Electron affinity, minimum direct gap and ionisation energy of films with (110) faces, a worked exercise

For this exercise we take 8 films with (110) faces and tabulate their electron affinity, minimum direct gap and ionisation energy. Every value was calculated with PBE, using Quantum ESPRESSO.

```
crystal         crystal structure                     film  electron affinity (eV)  minimum direct gap (eV)  ionisation energy (eV)
Cs2GeF6(110)                Fm-3m                   13.0 Å                   2.213                      5.8                     8.0
Cs2LiCl3(110)                Cmcm                    8.4 Å                   0.993                      4.3                     5.3
CsI(110)                        –  11 Å, Cs at the surface                   1.696                      3.5                     5.2
BN(110)                         –    9 Å, B at the surface                   4.337                      2.7                     6.7
Li3PSe2S2(110)               Fmm2                   14.4 Å                   3.814                      2.1                     6.0
SiC(110)              zinc blende         12.3 Å, H-capped                   3.244                      1.8                     5.1
GaAs(110)             zinc blende                    8.2 Å                   3.871                      1.1                     5.0
SiGe(110)             zinc blende         13.9 Å, H-capped                   3.522                      1.0                     4.5
```

Crystals with a larger minimum direct gap tend, on the whole, to have a higher ionisation energy as well. Compare Cs2LiCl3(110) with BN(110). The minimum direct gap of Cs2LiCl3(110) is larger (4.3 eV against 2.7 eV), while its ionisation energy is lower (5.3 eV against 6.7 eV). The ionisation energy is highest for Cs2GeF6(110) (8.0 eV) and lowest for SiGe(110) (4.5 eV).